**Density and volume per atom of crystals of two elements**

For 10 crystals of two elements, the density and volume per atom were calculated with AM05. The calculations were run in VASP, and the results are collected in the table below. The column of mean atomic masses is derived from the formula, not from the calculations.

```
crystal    structure  density (g/cm³)  volume per atom (Å³)  mean atomic mass (u)
MgTe        wurtzite              3.7                 33.82                    76
BaSi            Cmcm              4.5                 30.67                    83
CdSe     zinc blende              5.6                 28.58                    96
PbF2        fluorite              7.8                 17.38                    82
VS2        CdI2 type              3.7                 17.02                    38
TiPd          P4/mmm              8.6                 14.91                    77
IrW             Pmma             21.3                 14.66                   188
CuPd       CsCl type             10.9                 12.97                    85
BAs        CsCl type              5.9                 12.03                    43
TaN        rock salt             15.5                 10.44                    97
```

A larger volume per atom usually goes together with a lower density in this table. CdSe and VS2 run against this tendency. CdSe has the larger volume per atom (28.58 Å³ against 17.02 Å³), yet its density is higher (5.6 g/cm³ against 3.7 g/cm³). CdSe has the larger volume per atom and yet the higher density. This follows from the mean atomic mass, which is 96 u for CdSe against 38 u for VS2. Density equals mean atomic mass divided by volume per atom. The heavier atoms of CdSe more than make up for the extra volume. The volume per atom hardly separates TiPd (14.91 Å³) from IrW (14.66 Å³). The density does, with 8.6 g/cm³ against 21.3 g/cm³. The volume per atom ranges from 10.44 Å³ for TaN to 33.82 Å³ for MgTe.